# Calculated ionisation energy and band gap of films that contain nitrogen

The following table gives calculated values for the ionisation energy and band gap of 14 films that contain nitrogen. All values come from rSCAN calculations performed in VASP 6.6.1. All calculations start from geometries that had been relaxed with PBEsol.

| crystal | crystal structure | film | ionisation energy (eV) | band gap (eV) |
|---|---|---|---|---|
| RbC2N3(010) | Pbcm | 9.8 Å | 6.487 | 4.86 |
| BN(110) | zinc blende | 5.1 Å | 6.807 | 3.14 |
| AlN(10-10) | wurtzite | 10.8 Å | 5.933 | 3.08 |
| Al2PN(11-20) | P3m1 | 3.5 Å | 6.028 | 2.95 |
| Al5Ga2N7(110) | – | 11 Å, Ga at the surface | 6.274 | 2.85 |
| TaNO(001) | P2_1/c | 10.2 Å | 7.247 | 2.13 |
| Sc2Ga5In3N10(11-20) | – | 8 Å, Sc at the surface | 4.562 | 1.71 |
| ZnGeN2(100) | Pna2_1 | 8.2 Å | 5.772 | 1.48 |
| GaAlN2(110) | P4/mmm | 4.1 Å | 4.611 | 1.47 |
| Al2Ga5In3N10(11-20) | – | 8 Å, Al at the surface | 5.798 | 1.36 |
| ScAlN2(11-20) | R-3m | 9.1 Å | 3.956 | 1.28 |
| Sc2AlIn3N6(010) | – | 10 Å, N at the surface | 4.138 | 0.64 |
| Sb3N5(001) | Cmcm | 15.6 Å | 6.025 | 0.42 |
| ScInN2(110) | P4/mmm | 4.6 Å | 3.946 | 0.30 |

A higher ionisation energy is usually accompanied by a larger band gap in this table. Not every crystal fits. Sb3N5(001) has a higher ionisation energy than Sc2Ga5In3N10(11-20) (6.025 eV against 4.562 eV), but a smaller band gap (0.42 eV against 1.71 eV). TaNO(001) and AlN(10-10) also run against the tendency: the ionisation energy is higher for TaNO(001), at 7.247 eV compared with 5.933 eV, while the band gap of TaNO(001), 2.13 eV, is smaller than that of AlN(10-10), 3.08 eV.